Computed density of states near the Fermi level and change in volume per atom of selected zirconium-doped crystals that contain germanium

The data set contains 13 zirconium-doped crystals that contain germanium. For each, the density of states near the Fermi level and change in volume per atom were calculated with PBEsol, using the unnamed code.

| crystal | crystal structure | defect | DOS within 0.4 eV of the Fermi level (states/eV per atom) | change in volume (%) |
|---|---|---|---|---|
| YGe3 | Cmcm | Zr-doped, cell of 32 atoms | 0.3 | -1.593 |
| Sc5Ge3 | P6_3/mcm | Zr-doped, cell of 32 atoms | 0.7 | 0.046 |
| Hf4Co7Ge6 | Im-3m | Zr-doped, cell of 34 atoms | 0.5 | 0.180 |
| Hf5Ge3 | P6_3/mcm | Zr-doped, cell of 32 atoms | 0.5 | 0.201 |
| Hf2Ge | I4/mcm | Zr-doped, cell of 24 atoms | 0.5 | 0.220 |
| Ti5Ge3 | P6_3/mcm | Zr-doped, cell of 32 atoms | 0.7 | 1.066 |
| HfTiSi2Ge2 | F222 | Zr-doped, cell of 36 atoms | 0.3 | 1.161 |
| Ti2SiGe | P2_1/m | Zr-doped, cell of 32 atoms | 0.4 | 1.285 |
| Ti5Ge3O | P6_3/mcm | Zr-doped, cell of 36 atoms | 0.6 | 1.435 |
| W4Si5Ge3 | Cm | Zr-doped, cell of 36 atoms | 0.2 | 1.468 |
| Ti4Si3Ge | Fmmm | Zr-doped, cell of 32 atoms | 0.6 | 1.518 |
| W3Si5Ge | Fmm2 | Zr-doped, cell of 27 atoms | 0.2 | 2.048 |
| Hf2V2SiGe | P4mm | Zr-doped, cell of 24 atoms | 0.5 | 2.519 |

The change in volume per atom ranges from -1.593 % for Zr-doped YGe3 to 2.519 % for Zr-doped Hf2V2SiGe. Within the present data, the change in volume per atom gives little indication of the density of states near the Fermi level. Averaged over the 6 crystals that contain silicon, the change in volume per atom is 1.667 %, while the remaining crystals average 0.222 %.